## Calculated electron affinity, ionisation energy and minimum direct gap for films with (100) faces

This data set contains 6 films with (100) faces. For each, VASP 6.6.1 with HSEsol provides the calculated electron affinity, ionisation energy and minimum direct gap. All structures use geometries that PBE relaxed beforehand.

```
crystal        crystal structure    film  electron affinity (eV)  ionisation energy (eV)  minimum direct gap (eV)
GaInSbAs(100)               Pmm2  19.7 Å                    4.27                    5.00                    0.726
In2SbAs(100)              Pmn2_1   9.1 Å                    3.92                    5.19                    1.271
RbCuTe(100)               P4/nmm  11.8 Å                    2.10                    3.52                    1.442
AlGa2Sb3(100)               Imm2   4.4 Å                    3.68                    5.43                    1.960
LiAgF2(100)               Pmn2_1   9.4 Å                    4.61                    7.39                    3.271
HfTiO4(100)               Pmn2_1   7.8 Å                    3.06                    8.55                    5.496
```

At 5.496 eV, the minimum direct gap of HfTiO4(100) is the largest in the table. GaInSbAs(100) sits at the other end with 0.726 eV. The data show a tendency for the minimum direct gap to follow the ionisation energy, so crystals with a higher ionisation energy mostly show a larger minimum direct gap. GaInSbAs(100) breaks the pattern relative to RbCuTe(100). Its ionisation energy is higher (5.00 eV against 3.52 eV), while its minimum direct gap is smaller (0.726 eV against 1.442 eV). The mean minimum direct gap is 1.319 eV among the 3 crystals that contain antimony and 3.403 eV among the others.